Using LDA in SIESTA 5.4.2, we obtained the lattice parameter a, density and band gap of 13 crystals of space group P-4m2 that contain selenium. The table shows them. Mean atomic masses are taken from the formula alone.

```
crystal      a (Å)  density (g/cm³)  mean atomic mass (u)  band gap (eV)
Al3AgAs2Se2   3.98             4.43                  62.1          1.142
ZnCdSe2       4.11             5.63                  83.9          0.831
InCuSe2       4.11             5.82                  84.1          0.000
LiInSe2       4.12             4.67                  69.9          1.188
Hg2SeS        4.23             7.90                 128.1          0.000
MgCdSe2       4.24             4.59                  73.7          1.513
In3AgAs2Se2   4.26             5.74                  95.0          0.000
InAuSe2       4.26             7.19                 117.4          0.000
MgHgSe2       4.32             5.91                  95.7          0.722
Cd2TeSe       4.41             5.93                 107.8          0.470
ZrTiSe4       4.49             5.75                  75.8          0.000
ZrHfSe4       4.55             7.10                  97.6          0.194
Pb2SeO        4.80             9.23                 127.3          0.000
```

The density largely runs against the band gap. Crystals with a larger band gap mostly show a lower density. An exception is Cd2TeSe. Its band gap of 0.470 eV is larger than the 0.000 eV of In3AgAs2Se2. Its density of 5.93 g/cm³ is higher than the 5.74 g/cm³ of In3AgAs2Se2.

Densities from LDA are usually slightly too high, because its volumes are slightly too small.